# Calculated values of minimum direct gap and surface energy for films with (100) faces that contain nitrogen

The following table gives calculated values of the minimum direct gap and surface energy for 15 films with (100) faces that contain nitrogen. All calculations were carried out with PBEsol in VASP 6.6.1.

```json
[
  {"crystal": "YSc4N5(100)", "crystal structure": "C2/m", "film": "9.3 Å", "minimum direct gap (eV)": 0.65, "surface energy (J/m²)": 3.05},
  {"crystal": "AlGaInN3(100)", "crystal structure": "P2_1", "film": "4.9 Å", "minimum direct gap (eV)": 0.81, "surface energy (J/m²)": 1.79},
  {"crystal": "GaInN2(100)", "crystal structure": "Pmn2_1", "film": "8.4 Å", "minimum direct gap (eV)": 0.81, "surface energy (J/m²)": 1.44},
  {"crystal": "Sc2InN3(100)", "crystal structure": "C2/m", "film": "13.6 Å", "minimum direct gap (eV)": 0.89, "surface energy (J/m²)": 1.05},
  {"crystal": "YSc2InN4(100)", "crystal structure": "I4/mmm", "film": "9.3 Å", "minimum direct gap (eV)": 0.91, "surface energy (J/m²)": 1.02},
  {"crystal": "Sc3Al2N5(100)", "crystal structure": "C2/m", "film": "13.2 Å", "minimum direct gap (eV)": 0.97, "surface energy (J/m²)": 3.08},
  {"crystal": "InAlN2(100)", "crystal structure": "Pmn2_1", "film": "6.6 Å", "minimum direct gap (eV)": 1.30, "surface energy (J/m²)": 1.63},
  {"crystal": "ZnGeN2(100)", "crystal structure": "Pna2_1", "film": "5.5 Å", "minimum direct gap (eV)": 1.65, "surface energy (J/m²)": 1.59},
  {"crystal": "Ga2AsN(100)", "crystal structure": "Pmn2_1", "film": "3.6 Å", "minimum direct gap (eV)": 2.12, "surface energy (J/m²)": 0.53},
  {"crystal": "ScGaN2(100)", "crystal structure": "Pmn2_1", "film": "8.3 Å", "minimum direct gap (eV)": 2.38, "surface energy (J/m²)": 1.45},
  {"crystal": "GaB2N3(100)", "crystal structure": "Imm2", "film": "8.2 Å", "minimum direct gap (eV)": 2.46, "surface energy (J/m²)": 1.75},
  {"crystal": "Ga3AsN2(100)", "crystal structure": "Imm2", "film": "3.4 Å", "minimum direct gap (eV)": 2.53, "surface energy (J/m²)": 0.62},
  {"crystal": "AlB2N3(100)", "crystal structure": "I-4m2", "film": "5.4 Å", "minimum direct gap (eV)": 2.82, "surface energy (J/m²)": 0.95},
  {"crystal": "NaN3(100)", "crystal structure": "C2/m", "film": "11.8 Å", "minimum direct gap (eV)": 4.20, "surface energy (J/m²)": 0.16},
  {"crystal": "CsCSN(100)", "crystal structure": "Pnma", "film": "7.9 Å", "minimum direct gap (eV)": 4.24, "surface energy (J/m²)": 0.11}
]
```

The values of the surface energy spanned the range between CsCSN(100), with 0.11 J/m², and Sc3Al2N5(100), with 3.08 J/m². The minimum direct gap and the surface energy largely ran against each other: a larger minimum direct gap usually came with a lower surface energy.

An exception was found in GaB2N3(100) and YSc2InN4(100). Although the minimum direct gap was larger for GaB2N3(100) (2.46 eV) than for YSc2InN4(100) (0.91 eV), the surface energy of GaB2N3(100) was higher: 1.75 J/m² against 1.02 J/m². Sc3Al2N5(100) and GaInN2(100) also ran against the tendency. Sc3Al2N5(100) had the larger minimum direct gap, 0.97 eV against 0.81 eV, but its surface energy was higher, 3.08 J/m² compared with 1.44 J/m². Splitting the table into the 5 crystals that contain scandium and the rest gave mean values of the surface energy of 1.93 J/m² and 1.06 J/m², respectively.